Here you will find calculated values of the net spin moments per atom for 6 crystals of space group Im-3. The calculations were done with PBEsol in Quantum ESPRESSO 7.5. The mean atomic mass needs no calculation. It is given by the formula of each crystal.

\begin{tabular}{lrr}
\hline
crystal & mean atomic mass (u) & net moment per atom (μB) \\
\hline
LaFe4Sb12 & 107.3 & 0.051 \\
BaFe4Sb12 & 107.2 & 0.110 \\
CaFe4Sb12 & 101.4 & 0.115 \\
CaTi4Cu3O12 & 30.7 & 0.142 \\
Hf4Cu3SnO12 & 60.8 & 0.150 \\
SrMn7O12 & 33.2 & 1.345 \\
\hline
\end{tabular}

The net spin moment per atom and the mean atomic mass tend to run in opposite directions here: a larger net spin moment per atom usually comes with a lower mean atomic mass. Hf4Cu3SnO12 and CaTi4Cu3O12 go against this tendency. The net spin moment per atom of Hf4Cu3SnO12 (0.150 μB) is larger than that of CaTi4Cu3O12 (0.142 μB), yet its mean atomic mass (60.8 u) is higher than the mean atomic mass of CaTi4Cu3O12 (30.7 u). If the table is split into the 3 crystals that contain oxygen and the rest, the mean net spin moment per atom is 0.546 μB for the first group and 0.092 μB for the second. SrMn7O12 has the largest net spin moment per atom in this set, 1.345 μB, while LaFe4Sb12 has the smallest, 0.051 μB.